Minimum direct gaps of crystals that contain tantalum: calculated values

Please find below the minimum direct gaps of 9 crystals that contain tantalum, which I calculated with LDA in Quantum ESPRESSO. The crystal structures had been relaxed beforehand with PBE. Unlike the other columns, the mean atomic mass is taken from the formula rather than from the calculations.

| crystal | mean atomic mass (u) | minimum direct gap (eV) |
|---|---|---|
| KLiTa2O6 (R3) | 50.4 | 2.577 |
| Ta3SbO10 (Amm2) | 58.9 | 3.020 |
| ScTaO4 (Cmc2_1) | 48.3 | 3.356 |
| Ta3N5 (Cmcm) | 76.6 | 1.368 |
| Ta2O5 (Cm) | 63.1 | 3.035 |
| Na4TaSbAs4 (I222) | 69.4 | 1.237 |
| TaAlO4 (Cmc2_1) | 45.3 | 3.267 |
| Ta3NbO10 (Amm2) | 56.8 | 2.618 |
| Ba2ScTaO6 (Amm2) | 59.7 | 1.699 |

Crystals with a larger minimum direct gap tend, on the whole, to have a lower mean atomic mass. For Ta2O5 and KLiTa2O6 the tendency is reversed. The minimum direct gap is 3.035 eV for Ta2O5 and 2.577 eV for KLiTa2O6, while the mean atomic mass is 63.1 u and 50.4 u, so that the mean atomic mass of Ta2O5 is higher despite its larger minimum direct gap. The minimum direct gap ranges from 1.237 eV for Na4TaSbAs4 to 3.356 eV for ScTaO4.